**Table of maximum shift of a host atom and density of states near the Fermi level for point defects in crystals that contain carbon**

Table 1 lists the maximum shift of a host atom and density of states near the Fermi level of 8 point defects in crystals that contain carbon. I calculated all values with PBEsol in VASP.

```
crystal    crystal structure                                               defect  max. shift of a host atom (Å)  DOS within 0.4 eV of the Fermi level (states/eV per atom)
YB2C2                 P4/mbm                          Y vacancy, cell of 39 atoms                            0.1                                                       0.13
Zr6CN5                 P-3m1            N vacancy (site 3 of 3), cell of 35 atoms                            0.1                                                       0.29
ZrHfCN                  P3m1                  Hf-on-Zr antisite, cell of 36 atoms                            0.0                                                       0.31
Zr2CS               P6_3/mmc                          C vacancy, cell of 31 atoms                            0.1                                                       0.33
Zr2HfAlC4               Pmmm                  Zr-on-Hf antisite, cell of 32 atoms                            0.0                                                       0.37
Ta6CN2                  P312                         Ta vacancy, cell of 26 atoms                            0.2                                                       0.38
TiAlWC                 P-6m2  Al vacancy (next to 6 Al and 6 W), cell of 31 atoms                            0.0                                                       0.45
TaNbC                   P3m1                         Ta vacancy, cell of 26 atoms                            0.1                                                       0.47
```

The density of states near the Fermi level and the maximum shift of a host atom show no consistent relation across these crystals. The calculated density of states near the Fermi level is lowest for the Y vacancy in YB2C2, with 0.13 states/eV per atom, and highest for the Ta vacancy in TaNbC, with 0.47 states/eV per atom.